Listed here are volume per atom, bulk modulus and transverse speed of sound for 9 crystals of space group Immm that contain oxygen. They were obtained from calculations with MACE at the MACE-MPA-0+D3(BJ) level.

```
crystal	volume per atom (Å³)	bulk modulus (GPa)	transverse speed of sound (km/s)
SrCd2O3	15.0	96.21	2.441
Ba3SrO8	16.5	85.98	2.466
LuTaO4	12.8	191.80	3.016
SrZn2O3	12.5	126.97	3.204
BaSr4O5	17.9	86.78	3.209
SiSn3O8	11.2	201.03	3.750
HfSi2SnO8	10.1	236.08	4.444
Si2GeSnO8	9.4	246.18	5.070
Si3SnO8	9.1	262.02	5.520
```

Si3SnO8 has the highest transverse speed of sound in this set (5.520 km/s). The lowest value is that of SrCd2O3 (2.441 km/s). A higher bulk modulus mostly goes with a higher transverse speed of sound in this set. The tendency does not hold for LuTaO4 compared with BaSr4O5. With a higher bulk modulus (191.80 GPa, against 86.78 GPa for BaSr4O5), LuTaO4 has a lower transverse speed of sound, 3.016 km/s against 3.209 km/s. The mean transverse speed of sound is 4.696 km/s over the 4 crystals that contain silicon and 2.867 km/s over all other entries.